### Point defects in crystals that contain hafnium: gap between filled and empty levels and maximum atomic spin moment

The table lists the gap between filled and empty levels and maximum atomic spin moment of 10 point defects in crystals that contain hafnium, calculated with PBE in Quantum ESPRESSO. Geometries were relaxed with PBEsol before the runs reported here.

```
crystal    crystal structure                                      defect  gap between filled and empty levels (eV)  max. spin moment of an atom (μB)
Hf5GeN8                   Pm                                     12.5% C                                     0.923                             0.452
BaSrHf2O6               Cmmm                                     8.33% N                                     0.400                             0.588
Hf2SiGeO8              I-4m2                                     12.5% N                                     0.365                             0.514
HfSi5N8                  I-4  N vacancy (next to 3 Si), cell of 27 atoms                                     0.244                             0.075
Zr3HfO8                P-4m2                                     12.5% N                                     0.192                             0.624
HfZn2GeO6                 R3                  Nb-doped, cell of 40 atoms                                     0.000                             0.398
ZrHfO4                    Pc                Zr vacancy, cell of 23 atoms                                     0.000                             0.800
HfO2                P4_2/nmc                  Ta-doped, cell of 24 atoms                                     0.000                             0.369
ZrHfGe2O8                I-4                  Bi-doped, cell of 24 atoms                                     0.000                             0.142
Hf3N4                  I-43d                Hf vacancy, cell of 27 atoms                                     0.000                             0.393
```

Comparing maximum atomic spin moment with gap between filled and empty levels across the table reveals no clear pattern.